## Crystals of space group R3m that contain phosphorus: effective electron mass, effective hole mass and band gap

Using CP2K 2026.2 with PBEsol, the effective electron mass, effective hole mass and band gap were calculated for 6 crystals of space group R3m that contain phosphorus. The table shows the results. The crystal structures were relaxed beforehand with r2SCAN, a different method from the one used for these values.

| crystal | electron mass (mₑ) | hole mass (mₑ) | band gap (eV) |
|---|---|---|---|
| Al5As3P2 | 0.316 | 0.31 | 1.25 |
| Al2In3P5 | 0.099 | 0.22 | 1.09 |
| Al5B2P7 | 0.342 | 0.34 | 1.03 |
| Al3In2P5 | 0.348 | 0.29 | 1.01 |
| AlGaIn3P5 | 0.090 | 0.17 | 0.71 |
| Al2In3As3P2 | 0.056 | 0.14 | 0.55 |

Looking at the band gap column, the largest value belongs to Al5As3P2 (1.25 eV) and the smallest to Al2In3As3P2 (0.55 eV). In most cases, a crystal with a larger band gap also has a larger effective hole mass. The tendency does not hold for Al5As3P2 and Al5B2P7: Al5As3P2 has the larger band gap, 1.25 eV against 1.03 eV, but a smaller effective hole mass, 0.31 mₑ against 0.34 mₑ.